**Listing of mean nearest-neighbour distance and surface energy for films with (100) faces**

The table lists mean nearest-neighbour distance and surface energy for 15 films with (100) faces, calculated with PET-MAD-S 1.6+D3(BJ) in UPET.

```
crystal         crystal structure    film  mean nearest-neighbour distance (Å)  surface energy (J/m²)
MgHg2Te2S(100)               Imm2   6.7 Å                                 2.62                    0.4
Al4RuOs(100)                 C2/m   4.2 Å                                 2.57                    2.1
TeSe(100)                      C2  22.0 Å                                 2.55                    0.5
Sc5AlN6(100)                 C2/m  20.1 Å                                 2.15                    1.7
YScN2(100)                 P4/nmm   5.0 Å                                 2.15                    3.1
Y2Sc2InN5(100)               C2/m   9.5 Å                                 2.12                    3.5
ScInN2(100)                  C2/m   4.8 Å                                 2.10                    2.7
Sc2InN3(100)               P2_1/m   5.5 Å                                 2.08                    3.0
HfO2(100)                P4_2/nmc  19.7 Å                                 2.04                    1.7
ZrO2(100)                  Pca2_1   5.3 Å                                 2.01                    1.6
VBS4(100)                     I-4  10.1 Å                                 1.94                    0.4
ZrTiO4(100)                 I-4m2   7.8 Å                                 1.91                    1.0
ZnGeN2(100)                Pna2_1  10.9 Å                                 1.84                    2.1
Al4N3F3(100)                   C2  12.2 Å                                 1.84                    2.2
Si2CN4(100)                  Aea2   8.3 Å                                 1.47                    1.5
```

- The table shows no consistent connection between mean nearest-neighbour distance and surface energy.
- The surface energy of Al4RuOs(100), 2.1 J/m², differs clearly from that of TeSe(100), 0.5 J/m², although their mean nearest-neighbour distances are close (2.57 Å and 2.55 Å).
- The mean surface energy is 3.1 J/m² for the 3 crystals that contain indium and 1.5 J/m² for all others.